**Sheets that contain zirconium: band gap and mean nearest-neighbour distance**

Calculations with PBE, performed in CP2K 2026.2, provide the band gap and mean nearest-neighbour distance of 18 sheets that contain zirconium, which are shown in the table.

| crystal | band gap (eV) | mean nearest-neighbour distance (Å) |
|---|---|---|
| ZrHfSn2N4Cl4 | 1.25 | 2.34 |
| ZrSnN2Cl2 | 1.22 | 2.34 |
| ZrCl2 | 1.06 | 2.62 |
| ZrHfSeS3 | 0.86 | 2.58 |
| Zr2SeS3 | 0.82 | 2.59 |
| Zr2HfSe6 | 0.55 | 2.69 |
| ZrHfSe6 | 0.42 | 2.56 |
| Zr2TiSe3S3 | 0.37 | 2.53 |
| ZrSn2Se6 | 0.27 | 2.74 |
| ZrSn3Se4S4 | 0.18 | 2.65 |
| ZrHf2TeS5 | 0.15 | 2.58 |
| ZrSnTe4 | 0.00 | 2.94 |
| Zr3HfSn4Se16 | 0.00 | 2.72 |
| Zr2Te3Se | 0.00 | 2.81 |
| ZrHfTe2S2 | 0.00 | 2.67 |
| ZrHfTi2TeSe7 | 0.00 | 2.63 |
| SrZrTe6 | 0.00 | 3.12 |
| Zr4Te2SeS5 | 0.00 | 2.64 |

If the table is divided into the 3 crystals that contain chlorine and the others, the mean band gap of the two groups is 1.18 eV and 0.24 eV respectively. As a rule, though not without exceptions, the crystals whose band gap is larger are those whose mean nearest-neighbour distance is smaller. A case that does not fit is that of ZrSn2Se6 and ZrHfTi2TeSe7. The band gap is 0.27 eV for ZrSn2Se6 and 0.00 eV for ZrHfTi2TeSe7, and the mean nearest-neighbour distance is 2.74 Å and 2.63 Å, so the crystal with the larger band gap here has the larger mean nearest-neighbour distance.